# Silicon vacancies: maximum shift of a host atom and maximum atomic spin moment

VASP was used with PBEsol to calculate the maximum shift of a host atom and maximum atomic spin moment of the 8 silicon vacancies tabulated below.

\begin{tabular}{lrrrr}
\hline
crystal & crystal structure & defect & max. shift of a host atom (Å) & max. spin moment of an atom (μB) \\
\hline
Co3Si2 & P-6m2 & Si vacancy (8-fold site), cell of 29 atoms & 0.242 & 0.709 \\
SrSiN2 & P2\_1/c & Si vacancy, cell of 31 atoms & 0.548 & 0.508 \\
Si3Ge2SnN8 & Pm & Si vacancy (site 1 of 3), cell of 27 atoms & 0.875 & 0.306 \\
TiSiO4 & F-43m & Si vacancy, cell of 23 atoms & 0.058 & 0.703 \\
MnSi & P2\_13 & Si vacancy, cell of 31 atoms & 0.055 & 1.877 \\
Si5GeN8 & I-4 & Si vacancy (site 2 of 2), cell of 27 atoms & 0.227 & 0.426 \\
MgSiO3 & Pnma & Si vacancy, cell of 39 atoms & 0.285 & 0.395 \\
HfSi2GeO8 & I-4 & Si vacancy (site 1 of 2), cell of 23 atoms & 0.381 & 0.573 \\
\hline
\end{tabular}

In most cases, the entries with a larger maximum atomic spin moment are those with a smaller maximum shift of a host atom. One counter-example is the Si vacancy in SrSiN2, whose maximum atomic spin moment of 0.508 μB is larger than the 0.395 μB of the Si vacancy in MgSiO3. Even so, its maximum shift of a host atom is larger, at 0.548 Å compared with 0.285 Å. Of the crystals listed, the Si vacancy in Si3Ge2SnN8 has the smallest maximum atomic spin moment (0.306 μB) and the Si vacancy in MnSi the largest (1.877 μB). Of the crystals in the table, 3 contain nitrogen. Their mean maximum atomic spin moment is 0.413 μB, whereas the others average 0.851 μB.